UPET was used with PET-OMat-S to calculate the formation energy, density and lattice parameter a of 16 crystals of space group P-42m that contain arsenic. The table gives the results. The column of mean atomic mass is not output of the calculations. It is taken from the formula.

| crystal | formation energy (eV/atom) | density (g/cm³) | mean atomic mass (u) | a (Å) |
|---|---|---|---|---|
| Al4As2PN | -0.55 | 3.3 | 38 | 5.320 |
| Al4SbAs2P | -0.40 | 3.5 | 51 | 5.802 |
| Al4Sb2AsP | -0.30 | 3.7 | 57 | 5.914 |
| Li2AuAsS4 | -0.50 | 4.0 | 52 | 5.560 |
| Mg3Zn3As4 | -0.20 | 4.2 | 57 | 6.118 |
| B4As2PN | 0.00 | 4.4 | 30 | 4.480 |
| AlGa2AsN4 | -0.24 | 5.0 | 37 | 4.657 |
| In4SbAsP2 | -0.17 | 5.0 | 90 | 6.182 |
| Ga4As2PN | -0.23 | 5.0 | 59 | 5.380 |
| Mg2CdCu3As4 | -0.05 | 5.2 | 65 | 5.881 |
| Zn3Sn3As4 | 0.11 | 5.4 | 85 | 6.302 |
| In4As2PN | -0.06 | 5.4 | 82 | 5.829 |
| MgCd5As4 | -0.02 | 5.5 | 89 | 6.448 |
| Ag2AuAsS4 | 0.00 | 5.5 | 77 | 5.661 |
| Zn3Cd3As4 | 0.05 | 5.7 | 83 | 6.229 |
| Cu2AuAsSe4 | -0.07 | 6.3 | 89 | 5.766 |

- In density, Cu2AuAsSe4 leads the table with 6.3 g/cm³. Al4As2PN comes last with 3.3 g/cm³.
- Crystals with a higher formation energy mostly have a higher density as well.
- B4As2PN is an exception. Its formation energy is higher than that of Cu2AuAsSe4, 0.00 eV/atom against -0.07 eV/atom. Yet its density is lower, 4.4 g/cm³ against 6.3 g/cm³.